Listed here are the gap between filled and empty levels, defect formation energy, outward shift of the neighbours and maximum shift of a host atom of 8 point defects in crystals that contain zirconium. All values were obtained from PBEsol calculations run in the unnamed plane-wave code.

| crystal | crystal structure | defect | gap between filled and empty levels (eV) | defect formation energy (eV) | mean outward shift of neighbours (Å) | max. shift of a host atom (Å) |
|---|---|---|---|---|---|---|
| ZrHfTi2O8 | C222 | Ti vacancy, cell of 35 atoms | 0.9 | 12.4 | -0.07 | 0.89 |
| Ba4Zr3SnO12 | P4/mmm | O vacancy (site 2 of 5), cell of 39 atoms | 0.0 | 6.5 | 0.03 | 0.21 |
| ScZrTaO6 | P4_2nm | Zr-on-Ta antisite, cell of 36 atoms | 0.0 | 1.1 | 0.09 | 0.11 |
| ZrTi3O8 | Cmmm | Zr-on-Ti antisite (site 1 of 2), cell of 24 atoms | 2.2 | -0.8 | 0.10 | 0.13 |
| ZrHfTeS3 | – | Zr vacancy, sheet, cell of 35 atoms | 0.0 | 5.9 | 0.10 | 0.38 |
| Ce2ZrS6 | P-3m1 | Ce vacancy, cell of 35 atoms | 0.0 | 8.2 | 0.11 | 0.43 |
| Zr3GeO8 | I-42m | Zr vacancy (8-fold site), cell of 47 atoms | 0.0 | 17.3 | 0.16 | 0.23 |
| ZrHfTiGeO8 | I-4 | Zr-on-Ge antisite, cell of 60 atoms | 3.2 | -4.3 | 0.19 | 0.19 |

The smallest maximum shift of a host atom is obtained for the Zr-on-Ta antisite in ScZrTaO6 (0.11 Å) and the largest maximum shift of a host atom for the Ti vacancy in ZrHfTi2O8 (0.89 Å). On the whole, defect formation energy increases along with maximum shift of a host atom: where the maximum shift of a host atom is larger, the defect formation energy is usually higher too.

An exception is found for the Ce vacancy in Ce2ZrS6 and the Zr vacancy in Zr3GeO8: the Ce vacancy in Ce2ZrS6 has the larger maximum shift of a host atom of the two (0.43 Å against 0.23 Å), yet its defect formation energy is lower (8.2 eV against 17.3 eV). A further exception is found for the Zr-on-Ge antisite in ZrHfTiGeO8 and the Zr-on-Ta antisite in ScZrTaO6: the Zr-on-Ge antisite in ZrHfTiGeO8 has the larger maximum shift of a host atom of the two (0.19 Å against 0.11 Å), yet its defect formation energy is lower (-4.3 eV against 1.1 eV). Averaged over the 3 crystals that contain hafnium, the maximum shift of a host atom comes to 0.49 Å, while the other crystals give a mean of 0.22 Å. The energies given are for neutral defects, where atoms are exchanged with the pure elements.